Exercise: effective hole mass and band gap for a set of crystals that contain cadmium

We calculated the effective hole mass and band gap for 17 crystals that contain cadmium with r2SCAN+rVV10 in VASP. The results are given in the table.

```
crystal,structure,hole mass (mₑ),band gap (eV)
LiCdP,half-Heusler,0.20,1.105
CdSe,zinc blende,0.22,0.998
Cd2TeS,P-4m2,0.24,0.900
Cd4Te3S,Cm,0.25,0.795
CdSn5S6,Pm,0.33,0.714
MgZn8CdSe10,Pm,0.34,1.767
Zn4CdSe5,R3m,0.38,1.366
Zn3CdSeS3,R3m,0.40,1.996
MgZn2CdSeS3,Cm,0.47,2.283
CdSnS2,R3m,0.49,0.733
CdPbTeSe,P3m1,0.52,0.905
Mg2ZnCdSeS3,Cm,0.55,2.584
CdSnO2,P4/nmm,0.62,1.011
ZnCdSe2,P-3m1,0.81,1.418
CdGeO2,P4mm,0.95,0.729
MgCdPb2O4,I4mm,1.08,0.562
CdGe2SnO7,C2,2.33,2.581
```

Reading down the column, we found the largest effective hole mass for CdGe2SnO7 (2.33 mₑ) and the smallest effective hole mass for LiCdP (0.20 mₑ). Knowing the band gap of a crystal in this set did not tell us much about its effective hole mass. Averaged over the 4 crystals that contain oxygen, the effective hole mass was 1.25 mₑ. The remaining crystals averaged 0.40 mₑ.